For 7 point defects in crystals that contain aluminium, density of states near the Fermi level and defect formation energy were calculated with PBEsol in VASP and are tabulated below.

```
crystal     crystal structure                                                            defect  DOS within 0.4 eV of the Fermi level (states/eV per atom)  defect formation energy (eV)
Al3CoRhRu                Amm2  Al vacancy (next to 6 Al, 2 Co, 2 Rh and 4 Ru), cell of 23 atoms                                                      0.602                          4.43
Al4CoIr                P4/mmm                                      Ir vacancy, cell of 23 atoms                                                      0.428                          3.00
Ti5AlSiC3                 R3m                         C vacancy (site 1 of 3), cell of 39 atoms                                                      0.400                          2.45
AlCuPt2                P4/mmm                                      Pt vacancy, cell of 31 atoms                                                      0.229                          2.11
TiAl6W                   Cmmm                        Al vacancy (site 3 of 3), cell of 31 atoms                                                      0.362                          1.69
AlPt                CsCl type                                      Al vacancy, cell of 31 atoms                                                      0.353                         -0.49
TiNbAl12W2             I4/mmm                                Ti-on-W antisite, cell of 32 atoms                                                      0.293                         -1.31
```

The highest density of states near the Fermi level belongs to the Al vacancy in Al3CoRhRu (0.602 states/eV per atom), the lowest to the Pt vacancy in AlCuPt2 (0.229 states/eV per atom). A higher density of states near the Fermi level mostly goes with a higher defect formation energy. Compared with the Pt vacancy in AlCuPt2, the Al vacancy in AlPt has a higher density of states near the Fermi level (0.353 states/eV per atom, 0.229 states/eV per atom) and still a lower defect formation energy (-0.49 eV, 2.11 eV).